# Crystals of three elements: effective hole mass, minimum direct gap and effective electron mass

The table lists effective hole mass, minimum direct gap and effective electron mass for 8 crystals of three elements. All values were calculated with PBE+D3(BJ) in SIESTA. Before these calculations, all structures had been relaxed with PBEsol.

```
crystal   structure  hole mass (mₑ)  minimum direct gap (eV)  electron mass (mₑ)
Mg2SiO4       P-3m1           3.362                      4.8               0.399
Al3InO6          R3           2.198                      3.8               0.359
Al4SnO8        C2/m           4.499                      3.5               0.410
Ga5CuS8       P-42m           1.287                      1.3               0.204
B5P4N            Cm           0.299                      1.2               0.377
CuAgO          Cmcm           0.904                      1.0               3.457
Na3AsSe4    P-42_1c           0.745                      0.5               0.448
In2AsP        I-42d           0.065                      0.3               0.024
```

The minimum direct gap ranges from 0.3 eV for In2AsP to 4.8 eV for Mg2SiO4. Crystals with a larger effective hole mass mostly have a larger minimum direct gap as well. Against the trend, Al4SnO8 has a larger effective hole mass than Mg2SiO4, 4.499 mₑ against 3.362 mₑ, and a minimum direct gap that is smaller, 3.5 eV against 4.8 eV. Split the table into the 4 crystals that contain oxygen and the rest. The mean minimum direct gap is 3.3 eV in the first group and 0.8 eV in the second.